# Table of maximum zone-centre phonon frequency without LO shift, density and minimum optical phonon frequency for crystals of two elements

The table lists the maximum zone-centre phonon frequency without LO shift, density and minimum optical phonon frequency of 13 crystals of two elements, all calculated with MACE-MPA-0 in MACE 0.3.16.

| crystal | structure | max. phonon at Γ, no LO shift (cm⁻¹) | density (g/cm³) | min. optical phonon at Γ (cm⁻¹) |
|---|---|---|---|---|
| NbSi | Cmmm | 331.47 | 6.4 | -101.5 |
| Ta2S5 | Pmm2 | 389.60 | 5.5 | -79.8 |
| Ag3P | ReO3 type | 334.53 | 5.3 | -67.8 |
| AgPb3 | Cu3Au type | 66.97 | 10.7 | 31.9 |
| Ta2Ag | CdI2 type | 132.15 | 14.5 | 44.4 |
| NbMo3 | Cu3Au type | 218.90 | 9.2 | 70.1 |
| NiTe | NiAs type | 195.00 | 8.3 | 82.5 |
| NbRh3 | Cu3Au type | 191.01 | 11.1 | 122.8 |
| WSi2 | Fddd | 394.31 | 9.9 | 128.6 |
| Co7Cu | C2/m | 243.51 | 8.9 | 130.5 |
| CuW | P4/mmm | 204.55 | 14.7 | 134.8 |
| Ti3N2 | R-3m | 535.59 | 5.1 | 151.0 |
| GeO2 | I4_1/amd | 746.06 | 5.3 | 185.6 |

On the whole, the density is lower where the maximum zone-centre phonon frequency without LO shift is higher. The tendency fails for WSi2 relative to NbSi: the maximum zone-centre phonon frequency without LO shift is higher for WSi2 (394.31 cm⁻¹, as against 331.47 cm⁻¹), whereas the density is higher (9.9 g/cm³, as against 6.4 g/cm³). CuW shows the highest density in the table (14.7 g/cm³), Ti3N2 the lowest (5.1 g/cm³).

In the phonon table, imaginary frequencies are recorded as negative values. Where such a value occurs, the structure is not stable in the form given.